We calculated the formation energy, minimum optical phonon frequency and density for 15 crystals that contain lanthanum with r2SCAN in the unnamed plane-wave code, and the results are listed below.

\begin{tabular}{lrrrr}
\hline
crystal & structure & formation energy (eV/atom) & min. optical phonon at Γ (cm⁻¹) & density (g/cm³) \\
\hline
LaAlO3 & R-3c & -3.620 & 32 & 6.514 \\
La2MgHfO6 & R-3 & -3.617 & -43 & 7.326 \\
LaTaO4 & C2/c & -3.517 & 99 & 7.687 \\
LaYO3 & P-6m2 & -3.510 & 95 & 4.428 \\
LiLaZrTiO6 & P2/m & -3.312 & -255 & 5.076 \\
LaScIn2O6 & P-6m2 & -2.490 & -262 & 5.756 \\
LaTaPb2O6 & I4/m & -2.469 & -136 & 8.955 \\
LaSc2S4I & P4/mmm & -2.073 & 14 & 3.264 \\
LaPtSb & P-6m2 & -1.328 & -39 & 9.851 \\
LaRh3Si2 & P6/mmm & -1.078 & 62 & 8.401 \\
LaRu2As2 & I4/mmm & -0.871 & 89 & 8.540 \\
LaNi2Ge2 & I4/mmm & -0.701 & 23 & 7.696 \\
La2Sn & P6\_3/mmc & -0.695 & -55 & 6.809 \\
LaGaRu & P4/nmm & -0.606 & 76 & 7.468 \\
LaMg7 & P4/mmm & -0.038 & 69 & 2.561 \\
\hline
\end{tabular}

Of all the crystals in the table, LaPtSb has the highest density, 9.851 g/cm³, and LaMg7 has the lowest, 2.561 g/cm³. If you compare the density with the formation energy, no clear pattern shows up in this table. A similar density does not mean a similar formation energy: LaTaO4 and LaNi2Ge2 have 7.687 g/cm³ and 7.696 g/cm³, but -3.517 eV/atom and -0.701 eV/atom.

A quick word on reading this table: a negative phonon frequency here stands for an imaginary frequency. It tells us that the structure is not stable in this form.